Calculations with SevenNet-0 in SevenNet 0.13.0 gave the formation energy, Poisson's ratio and elastic constant C11 of 15 crystals of space group F-43m, which are listed here.

| crystal | formation energy (eV/atom) | Poisson's ratio | C11 (GPa) |
|---|---|---|---|
| SiPbO4 | -1.59 | 0.40 | 65.43 |
| MgZnGa4N4F4 | -1.06 | 0.42 | 109.36 |
| ZrSiO4 | -3.00 | 0.42 | 125.35 |
| AlNiAgRu | 0.01 | 0.46 | 140.40 |
| InCu4Ag | 0.00 | 0.39 | 146.23 |
| InCu4Pd | -0.09 | 0.41 | 159.94 |
| TiNbAlMo | -0.31 | 0.45 | 167.48 |
| MgZnIn4O8 | -1.73 | 0.34 | 180.26 |
| TaMnAlPt | -0.60 | 0.43 | 193.82 |
| TaNbMn4 | -0.23 | 0.44 | 232.92 |
| TiNbRhMo | -0.44 | 0.44 | 235.39 |
| NbMnAlCo | -0.39 | 0.36 | 238.70 |
| TaMnAlRu | -0.55 | 0.37 | 248.38 |
| TiNiWMo | -0.22 | 0.40 | 254.75 |
| TiNbRuMo | -0.43 | 0.43 | 260.48 |

Within this set, the elastic constant C11 does not follow the formation energy in any clear way. Crystals that contain oxygen, 3 in number, average an elastic constant C11 of 123.68 GPa. The rest average 198.99 GPa. TiNbRuMo shows the highest elastic constant C11, 260.48 GPa, while SiPbO4 shows the lowest elastic constant C11, 65.43 GPa.